# Calculated distance to the site's neighbours, substitution energy and change in volume per atom of tungsten-doped crystals

Below are the calculated distance to the site's neighbours, substitution energy and change in volume per atom of 11 tungsten-doped crystals. All values were obtained with PET-MAD-S 1.6 in UPET.

| crystal | crystal structure | defect | mean distance to neighbours (Å) | substitution energy (eV) | change in volume (%) |
|---|---|---|---|---|---|
| Ba2LiOsO6 | Fm-3m | W-doped, cell of 40 atoms | 1.93 | -5.15 | 0.7 |
| RuO2 | P4_2/mnm | W-doped, cell of 24 atoms | 1.93 | -3.18 | 1.6 |
| ReO3 | ReO3 type | W-doped, cell of 32 atoms | 1.89 | -2.05 | 0.5 |
| MoP | WC type | W-doped, cell of 36 atoms | 2.45 | 0.59 | 0.1 |
| TiTaAl4 | Amm2 | W-doped, cell of 36 atoms | 2.81 | 0.72 | -0.6 |
| ZrMo2 | cubic Laves | W-doped, cell of 24 atoms | 3.13 | 1.45 | -2.3 |
| Hf5NbC6 | P-3m1 | W-doped, cell of 48 atoms | 2.23 | 1.56 | -0.4 |
| TaNbC2 | R-3m | W-doped, cell of 28 atoms | 2.21 | 1.79 | -0.7 |
| HfC | rock salt | W-doped, cell of 32 atoms | 2.24 | 2.03 | -1.5 |
| TaNb4N5 | P-6m2 | W-doped, cell of 40 atoms | 2.20 | 2.10 | -0.4 |
| NbN | WC type | W-doped, cell of 36 atoms | 2.20 | 2.15 | -0.6 |

At 1.6 %, the change in volume per atom of W-doped RuO2 is the largest in the set. That of W-doped ZrMo2, -2.3 %, is the smallest. Where the change in volume per atom is larger, the distance to the site's neighbours is usually smaller. W-doped MoP and W-doped NbN run against this tendency: W-doped MoP has the larger change in volume per atom (0.1 % against -0.6 %), yet its distance to the site's neighbours is larger (2.45 Å against 2.20 Å). The tendency also fails for W-doped TiTaAl4 relative to W-doped HfC. With a larger change in volume per atom of -0.6 % compared with -1.5 %, W-doped TiTaAl4 nevertheless shows a larger distance to the site's neighbours, 2.81 Å against 2.24 Å. Averaged over the 3 crystals that contain oxygen, the change in volume per atom is 0.9 %, against -0.8 % for the rest. The defects considered are neutral. Their energies are given relative to the pure elements as the source and sink of atoms.